Density and lattice parameter a, crystals of space group P4/m

For 14 crystals of space group P4/m, density and lattice parameter a as calculated with SevenNet-0 using SevenNet 0.13.0.

```
crystal,density (g/cm³),a (Å)
In5Ni4Cu,9.14,7.23
Ni4CuSn5,8.72,7.40
VCrNi8,8.70,5.54
MnFeMo4B4,8.48,5.76
La4InSnPb4,8.36,8.18
Sr4ZrHf3O12,6.91,5.79
La4InGe4Sn,6.72,7.67
Al5Co4Ni,6.09,6.41
Al5Ni4Cu,5.85,6.58
Sr4Zr3HfO12,5.79,5.82
LaCeB4C4,5.47,5.39
Li2NbBiO6,5.41,5.57
Cs2CdSnI6,4.50,8.59
Rb4BrClF2,3.35,7.94
```

Density shows no clear dependence on lattice parameter a among these crystals. For VCrNi8 and Li2NbBiO6, lattice parameter a is nearly equal at 5.54 Å and 5.57 Å, yet density is 8.70 g/cm³ and 5.41 g/cm³. For the 4 crystals that contain tin, the mean lattice parameter a is 7.96 Å, compared with 6.20 Å for the rest. Cs2CdSnI6 tops the table in lattice parameter a with 8.59 Å, and LaCeB4C4 comes last with 5.39 Å.

Some of these crystals exist only on paper, and calculations of this kind cannot tell whether they can be made.